# Electron affinity and minimum direct gap for films with (110) faces

The table lists electron affinity and minimum direct gap for 9 films with (110) faces. I calculated all values with optB88-vdW in CP2K 2026.2. I relaxed all crystal structures with PBE before these calculations.

| crystal | crystal structure | film | electron affinity (eV) | minimum direct gap (eV) |
|---|---|---|---|---|
| ScN(110) | rock salt | 9.6 Å | 3.2 | 0.843 |
| NaS2(110) | I-42d | 6.9 Å | 3.4 | 1.951 |
| GaAs(110) | zinc blende | 4.1 Å | 3.9 | 1.711 |
| Li3Sb(110) | Fm-3m | 18.5 Å | 3.1 | 1.075 |
| K3GaP2(110) | C2/c | 21.8 Å | 2.6 | 1.053 |
| In2Ge2O7(110) | C2/m | 16.0 Å | 6.3 | 1.582 |
| GeSn(110) | zinc blende | 8.8 Å, H-capped | 4.2 | 0.579 |
| SiC(110) | zinc blende | 9.3 Å, H-capped | 3.1 | 2.281 |
| BaSrO2(110) | P4/mmm | 10.9 Å | 1.5 | 1.887 |

The minimum direct gap ranges from 0.579 eV for GeSn(110) to 2.281 eV for SiC(110). In this table the minimum direct gap does not follow the electron affinity in any clear way.